## Calculated work function and density of states near the Fermi level of films that contain aluminium

For 13 films that contain aluminium, the work function and density of states near the Fermi level were calculated with PBE, using SIESTA. The values are given in the table below. The crystal structures had been relaxed with PBEsol before these calculations.

| crystal | crystal structure | film | work function (eV) | DOS within 0.2 eV of the Fermi level (states/eV per atom) |
|---|---|---|---|---|
| Zr2AlC(10-10) | P6_3/mmc | 14.2 Å | 3.1 | 0.511 |
| SrAl2Ga2(010) | Imm2 | 6.7 Å | 3.5 | 0.517 |
| AlCo(11-20) | WC type | 5.4 Å | 3.9 | 0.942 |
| HfAl3(111) | Cu3Au type | 21.1 Å | 4.2 | 0.396 |
| AlFe(110) | CsCl type | 4.0 Å | 4.2 | 0.882 |
| Al3CoNi2(10-10) | P-3m1 | 7.0 Å | 4.2 | 0.587 |
| AlGaRu2(110) | P4/mmm | 8.4 Å | 4.5 | 0.968 |
| AlFeCo2(110) | Heusler | 8.0 Å | 4.5 | 0.722 |
| AlNi(110) | CsCl type | 4.0 Å | 4.6 | 0.750 |
| Al5Ni4Pt(110) | P4/mmm | 8.2 Å | 4.6 | 0.465 |
| Al2CoRu(110) | P4/mmm | 6.2 Å | 4.6 | 1.075 |
| AlB2(11-20) | P6/mmm | 7.5 Å | 4.8 | 0.176 |
| AlPt3(111) | Cu3Au type | 8.9 Å | 5.1 | 0.868 |

In this set, the work function is largest for AlPt3(111) and smallest for Zr2AlC(10-10), with values of 5.1 eV and 3.1 eV. Within this table, the work function gives no clear indication of the density of states near the Fermi level.